# Overview of bulk modulus, Debye temperature and Poisson's ratio in crystals that contain bromine

Calculated with PET-OMAD-S in UPET, the bulk modulus, Debye temperature and Poisson's ratio of 15 crystals that contain bromine are collected in the table below. No calculation is involved in the mean atomic mass, which is taken from the formula.

```
crystal                  structure  bulk modulus (GPa)  elastic Debye temperature (K)  mean atomic mass (u)  Poisson's ratio
Cs4I3Br                      Im-3m               13.04                            122                   124            0.248
Cs4IBr3                      Im-3m               14.33                            130                   112            0.255
K4HBr3                       Pm-3m               15.47                            195                    50            0.259
RbBr                     CsCl type               16.79                            157                    83            0.261
RbNa3Br4                     Pm-3m               19.07                            185                    59            0.281
CsKBr2                      P4/mmm               12.30                            132                    83            0.281
Rb4BrF3                      Pm-3m               22.72                            196                    60            0.285
Cs2Ag2Br3Cl3                  Fmm2               19.39                            155                    83            0.286
In2IBr                          Cm               19.54                            132                   109            0.302
Li3AgBr4                     Pm-3m               35.50                            221                    56            0.318
Zn4Cd2Hg2P4BrCl3              Fmm2               37.12                            194                    75            0.328
CsPbBr3           cubic perovskite               20.08                            121                   116            0.336
CsPbBr2Cl                   P4/mmm               21.90                            128                   107            0.343
Cu4Br3Cl                     P-43m               56.21                            178                    66            0.408
CuBr                   zinc blende               54.31                            165                    72            0.412
```

- Crystals with a higher bulk modulus mostly have a higher Poisson's ratio as well.
- K4HBr3 and CsKBr2 go against this tendency. The bulk modulus of K4HBr3 is higher (15.47 GPa against 12.30 GPa), but its Poisson's ratio is lower (0.259 against 0.281).
- The 3 crystals that contain iodine have a mean Poisson's ratio of 0.268, the others one of 0.317.
- Poisson's ratio ranges from 0.248 for Cs4I3Br to 0.412 for CuBr.